Formation energy and minimum direct gap for crystals that contain aluminium

Below are formation energy and minimum direct gap of 9 crystals that contain aluminium, all computed with revPBE+D3(BJ) in VASP.

| crystal | formation energy (eV/atom) | minimum direct gap (eV) |
|---|---|---|
| AlInSbP (Pmm2) | -0.094 | 0.4 |
| Al3Sb2As (Imm2) | -0.104 | 1.2 |
| Al2SbAs (R3m) | -0.142 | 0.6 |
| Al2Ga3InAs6 (P3m1) | -0.261 | 0.4 |
| AlInAsP (Pmm2) | -0.266 | 1.3 |
| Al2Ga3InP6 (P3m1) | -0.361 | 1.4 |
| Al2TeSe (R3m) | -0.384 | 1.3 |
| Al2Ga3InN6 (P3m1) | -0.677 | 0.8 |
| AlB5N6 (P-6m2) | -0.684 | 2.4 |

Minimum direct gap shows no steady trend down the group: Al2Ga3InN6 0.8 eV, Al2Ga3InP6 1.4 eV, Al2Ga3InAs6 0.4 eV. By and large, the crystals with the higher formation energy are those with the smaller minimum direct gap. AlInAsP and Al2Ga3InN6 break the pattern. The formation energy of AlInAsP is higher (-0.266 eV/atom against -0.677 eV/atom), but its minimum direct gap is larger (1.3 eV against 0.8 eV). Al3Sb2As and Al2Ga3InAs6 are another exception. Al3Sb2As has the higher formation energy (-0.104 eV/atom against -0.261 eV/atom), yet its minimum direct gap is larger than that of Al2Ga3InAs6 (1.2 eV against 0.4 eV). With almost equal formation energies, -0.261 eV/atom and -0.266 eV/atom, Al2Ga3InAs6 and AlInAsP still differ clearly in minimum direct gap: 0.4 eV against 1.3 eV.

Some of these crystals exist only on paper, and calculations like these do not show which can be made.